Crystals of space group R3m and their band gaps

For 13 crystals of space group R3m, we calculated the band gaps with LDA, running FLEUR. Here is what came out. All geometries come from an earlier relaxation with r2SCAN+rVV10. The mean atomic mass is given by the formula of each crystal and is not an output of the calculations. Calculations of this kind don't show whether all of these crystals can be made, and some of them exist only on paper.

| crystal | band gap (eV) | mean atomic mass (u) |
|---|---|---|
| SnBiSbSe4 | 0.000 | 109.3 |
| Ga2TeSe2 | 0.000 | 85.0 |
| SnSb2Te2Se2 | 0.000 | 110.8 |
| MoTe2 | 0.790 | 117.0 |
| GeSnTeS | 0.379 | 87.8 |
| Ge4SnTe4Se | 0.457 | 99.9 |
| Sb2TeSe2 | 0.432 | 105.8 |
| WS2 | 0.993 | 82.7 |
| ScGeBiTe4 | 0.734 | 119.6 |
| SnBiSbTe4 | 0.000 | 137.1 |
| GeBiSbTe4 | 0.453 | 130.5 |
| InSbAsP | 0.000 | 85.6 |
| ScGe3BiTe6 | 0.000 | 112.5 |

The band gap and the mean atomic mass don't seem to be connected in any clear way here. Compare Ge4SnTe4Se and GeBiSbTe4. Their band gap values, 0.457 eV and 0.453 eV, are nearly equal, whereas their mean atomic mass values, 99.9 u and 130.5 u, are clearly apart.